I computed the density of states near the Fermi level and distance to the site's neighbours for 8 point defects in crystals that contain aluminium with PBEsol, using Quantum ESPRESSO, and collect the results in the following table.

| crystal | crystal structure | defect | DOS within 0.4 eV of the Fermi level (states/eV per atom) | mean distance to neighbours (Å) |
|---|---|---|---|---|
| YAlPd | P-62m | Zn-doped, cell of 27 atoms | 0.664 | 2.89 |
| AlNi | Cmmm | 25% Pd, −2% biaxial strain in the (110) plane | 0.394 | 2.50 |
| Ti4Al2CN | P-3m1 | 25% Ga | 0.415 | 2.89 |
| AlIn2P3 | P-3m1 | Ga-doped, cell of 24 atoms | 0.415 | 2.57 |
| VAlC2 | P3m1 | Mo-doped, cell of 32 atoms | 0.343 | 2.03 |
| Ti4AlInC2 | P-6m2 | S-doped, cell of 32 atoms | 0.425 | 2.26 |
| Al4CuRh | I422 | Ni-doped, cell of 24 atoms | 0.394 | 2.49 |
| Hf2Al4C5 | R-3m | N-doped, cell of 33 atoms | 0.089 | 2.05 |

In this table Zn-doped YAlPd has the highest density of states near the Fermi level, 0.664 states/eV per atom, and N-doped Hf2Al4C5 the lowest, 0.089 states/eV per atom. Crystals with a larger distance to the site's neighbours mostly have a higher density of states near the Fermi level as well.

I note an exception in AlNi with 25% Pd and S-doped Ti4AlInC2: AlNi with 25% Pd has the larger distance to the site's neighbours (2.50 Å, against 2.26 Å for S-doped Ti4AlInC2), while its density of states near the Fermi level of 0.394 states/eV per atom is lower than the 0.425 states/eV per atom of S-doped Ti4AlInC2. Averaged over the 4 crystals that contain carbon, the density of states near the Fermi level is 0.318 states/eV per atom. The remaining crystals average 0.467 states/eV per atom.